The table lists lattice parameters a for 9 crystals of space group I-42d that contain arsenic, calculated with PBE in GPAW. The mean atomic mass is not a calculated result. It follows directly from the chemical formula.

| crystal | mean atomic mass (u) | a (Å) |
|---|---|---|
| BeSiAs2 | 46.74 | 5.38 |
| BeGeAs2 | 57.87 | 5.45 |
| ZnSiAs2 | 60.83 | 5.67 |
| ZnGeAs2 | 71.96 | 5.75 |
| ZnSnAs2 | 83.48 | 5.93 |
| MgSiAs2 | 50.56 | 5.97 |
| MgGeAs2 | 61.69 | 6.02 |
| CdGeAs2 | 83.72 | 6.04 |
| CdSnAs2 | 95.24 | 6.20 |

On the whole, mean atomic mass follows lattice parameter a. Entries with a larger lattice parameter a mostly show a higher mean atomic mass. The tendency does not hold for MgSiAs2 compared with ZnSiAs2. Although the lattice parameter a of MgSiAs2 is larger (5.97 Å against 5.67 Å), its mean atomic mass, 50.56 u, is lower than the 60.83 u of ZnSiAs2.

MgGeAs2 and ZnSnAs2 also run counter to the tendency. Of the two, MgGeAs2 has the larger lattice parameter a (6.02 Å versus 5.93 Å), while its mean atomic mass is lower (61.69 u versus 83.48 u). MgGeAs2 and CdGeAs2 have nearly the same lattice parameter a (6.02 Å and 6.04 Å) but clearly different mean atomic masses (61.69 u and 83.72 u).